This table holds calculated ionisation energy, band gap and electron affinity for 8 films that contain oxygen. The method was PBEsol+D3(BJ), and the program was SIESTA 5.4.2. Relaxation of the structures was done earlier, with PBE.

| crystal | crystal structure | film | ionisation energy (eV) | band gap (eV) | electron affinity (eV) |
|---|---|---|---|---|---|
| MgBe3O4(010) | Cm | 7.1 Å | 5.91 | 4.272 | 1.6 |
| LiAlO2(11-20) | R-3m | 7.1 Å | 5.73 | 3.288 | 2.4 |
| SiGeO4(001) | P2_1 | 7.1 Å | 7.93 | 2.750 | 5.2 |
| LaSO(110) | Cmce | 8.1 Å | 3.57 | 1.945 | 1.6 |
| SnSiO4(100) | P-42_1m | 9.1 Å | 7.32 | 1.653 | 5.7 |
| AlInHgO4(11-20) | R3m | 5.0 Å | 6.61 | 1.642 | 5.0 |
| Zn3GeO4(11-20) | R3m | 5.1 Å | 5.73 | 1.515 | 4.2 |
| MgZn2CdO4(11-20) | P3m1 | 8.4 Å | 5.76 | 1.350 | 4.4 |

Electron affinity and ionisation energy tend to rise together in this table. An exception is Zn3GeO4(11-20). Its electron affinity, 4.2 eV, is larger than that of MgBe3O4(010), 1.6 eV, but its ionisation energy, 5.73 eV, is lower than the 5.91 eV of MgBe3O4(010).